For 6 crystals that contain niobium, the minimum optical phonon frequency and Young's modulus were calculated at the PET-OMAD-S level using UPET 0.3.1. The results are collected in the following table.

```
crystal	min. optical phonon at Γ (cm⁻¹)	Young's modulus (GPa)
TaNb2P3 (Fdd2)	109.8	251.0
TaNb2C3 (P-6m2)	108.5	305.6
HfNb3N4 (P-6m2)	100.2	385.8
LuNbSi2 (Pmc2_1)	97.7	210.8
TiNbMo2 (Cmmm)	96.6	133.0
Nb2MoCN2 (P3m1)	83.7	175.8
```

Crystals with a higher Young's modulus tend to have a higher minimum optical phonon frequency as well. The trend does not hold for every pair. HfNb3N4 has the higher Young's modulus (385.8 GPa against 251.0 GPa), yet its minimum optical phonon frequency is lower than that of TaNb2P3 (100.2 cm⁻¹ against 109.8 cm⁻¹). Of all entries, TaNb2P3 has the highest minimum optical phonon frequency (109.8 cm⁻¹) and Nb2MoCN2 the lowest (83.7 cm⁻¹).